Using FLEUR with PBE, I obtained the Fermi velocity and density of states near the Fermi level of 10 crystals that contain sulfur, listed in the table below. The crystal structures had been relaxed with LDA before these calculations. The column with the mean atomic mass is determined by the formula of each crystal rather than by the calculations.

```
crystal  structure  mean Fermi velocity (×10⁵ m/s)  DOS within 0.2 eV of the Fermi level (states/eV per atom)  mean atomic mass (u)
ZrS         P4/nmm                           5.262                                                       0.65                 61.64
ZnHgS2        R-3m                           4.267                                                       0.28                 82.52
CdHgS2        R-3m                           4.125                                                       0.26                 94.28
Ru2AsS        Pmm2                           3.684                                                       0.50                 77.28
Ru2SbS        Pmm2                           3.638                                                       0.53                 88.99
Ru2PS         Pmm2                           3.321                                                       0.57                 66.29
NaTiS2        R-3m                           3.290                                                       0.58                 33.74
LiVS2        P-3m1                           3.038                                                       0.42                 30.50
LiFeS2       P-3m1                           1.292                                                       0.84                 31.73
NaSmS2        R-3m                           0.622                                                       1.69                 59.37
```

In general, the mean atomic mass is higher where the Fermi velocity is higher, though not in every case. This does not hold for ZrS and Ru2SbS. Although the Fermi velocity of ZrS is higher (5.262 ×10⁵ m/s compared with 3.638 ×10⁵ m/s), its mean atomic mass of 61.64 u is lower than the 88.99 u of Ru2SbS. Likewise, LiVS2 does not follow the trend when compared with NaSmS2. With a Fermi velocity of 3.038 ×10⁵ m/s, LiVS2 exceeds the 0.622 ×10⁵ m/s of NaSmS2, while its mean atomic mass (30.50 u) is lower than the 59.37 u found for NaSmS2. Along Ru2PS 3.321 ×10⁵ m/s, Ru2AsS 3.684 ×10⁵ m/s, Ru2SbS 3.638 ×10⁵ m/s, where only one element changes down a group, the Fermi velocity is not monotonic.